# Results for crystals that contain boron: band gap, density and mean nearest-neighbour distance

Below are the band gap, density and mean nearest-neighbour distance of 9 crystals that contain boron. All values come from rev-vdW-DF2 calculations run in VASP.

```
crystal     structure  band gap (eV)  density (g/cm³)  mean nearest-neighbour distance (Å)
BAs       zinc blende          1.187              5.1                                 2.08
YB2            P6/mmm          0.000              5.1                                 2.16
Ga2BN3           Amm2          2.289              4.5                                 1.59
Al3B5As8           Pm          0.000              4.5                                 2.08
BN          NiAs type          1.559              3.8                                 1.76
CuBS2            Amm2          0.000              3.7                                 1.94
B5SbP6           Amm2          0.000              2.9                                 1.91
B2S3             R-3c          1.204              2.2                                 1.82
AlB3P4           Pmm2          0.802              2.2                                 1.90
```

The mean nearest-neighbour distance mostly decreases as the band gap increases, with some exceptions. Compare BAs and B5SbP6: the band gap is 1.187 eV for BAs and 0.000 eV for B5SbP6, so BAs has the larger band gap. Its mean nearest-neighbour distance is nevertheless larger, at 2.08 Å against 1.91 Å.